Here we look at 7 films that contain copper. Their work function and surface energy were calculated with r2SCAN in VASP and are given in the table.

| crystal | crystal structure | film | work function (eV) | surface energy (J/m²) |
|---|---|---|---|---|
| Cu2GeSe3(010) | Imm2 | 17.5 Å | 4.81 | 0.322 |
| SrCu2Sb2(100) | P4/nmm | 4.5 Å | 3.92 | 0.591 |
| Sr2FeCuSO3(100) | P4/nmm | 9.6 Å | 3.32 | 0.945 |
| Al3CuRu(110) | I4mm | 8.8 Å | 4.48 | 1.378 |
| AlCu(100) | C2/m | 7.6 Å | 4.59 | 1.406 |
| CeCu2Si2(100) | I4/mmm | 4.0 Å | 3.83 | 1.703 |
| Ni2Cu5(001) | C2/m | 14.9 Å | 4.67 | 2.081 |

Knowing the work function of a crystal here tells us little about its surface energy. Of the crystals in the table, Ni2Cu5(001) has the highest surface energy, at 2.081 J/m², and Cu2GeSe3(010) has the lowest surface energy, at 0.322 J/m².